### Calculated minimum direct gap and density for crystals of three elements

The table lists 8 crystals of three elements with their minimum direct gap and density. I calculated all values with r2SCAN+rVV10 in VASP 6.6.1.

| crystal | structure | minimum direct gap (eV) | density (g/cm³) |
|---|---|---|---|
| FePS3 | C2/m | 0.995 | 3.1 |
| K2PtH4 | I4/mmm | 3.002 | 3.7 |
| Ga3AsP2 | I-4m2 | 1.730 | 4.6 |
| ZrHfS4 | P-3m1 | 1.830 | 4.9 |
| SrZrO3 | P4mm | 4.220 | 5.3 |
| IrTe6I3 | R-3c | 0.990 | 6.4 |
| TaTl3Se4 | I-43m | 2.432 | 7.5 |
| WMoSe4 | C2/m | 1.432 | 7.9 |

I find no clear link between the minimum direct gap and the density for these crystals.